### Data on point defects in crystals that contain cobalt: density of states near the Fermi level, change in volume per atom and distance to the site's neighbours

Listed here are 7 point defects in crystals that contain cobalt together with their density of states near the Fermi level, change in volume per atom and distance to the site's neighbours, which were computed with r2SCAN using the unnamed code.

```
crystal   crystal structure                      defect  DOS within 0.4 eV of the Fermi level (states/eV per atom)  change in volume (%)  mean distance to neighbours (Å)
Co13Pt3               P-6m2  Fe-doped, cell of 48 atoms                                                        0.8                 -0.71                            2.539
CoSi2              fluorite  Na-doped, cell of 24 atoms                                                        0.4                  2.91                            2.443
FeCo3B4                  Pm  Ga-doped, cell of 32 atoms                                                        0.4                  1.73                            2.244
Mn2GaCo               F-43m  Ge-doped, cell of 32 atoms                                                        0.4                  0.34                            2.543
CoPtO2                 R-3m   F-doped, cell of 28 atoms                                                        0.3                  1.33                            2.010
FeCo              CsCl type  Li-doped, cell of 32 atoms                                                        0.3                 -0.71                            2.481
CoPtSiGe             Pmc2_1  Ga-doped, cell of 32 atoms                                                        0.3                  1.94                            2.640
```

Within this set, knowing the density of states near the Fermi level of a crystal says little about its change in volume per atom.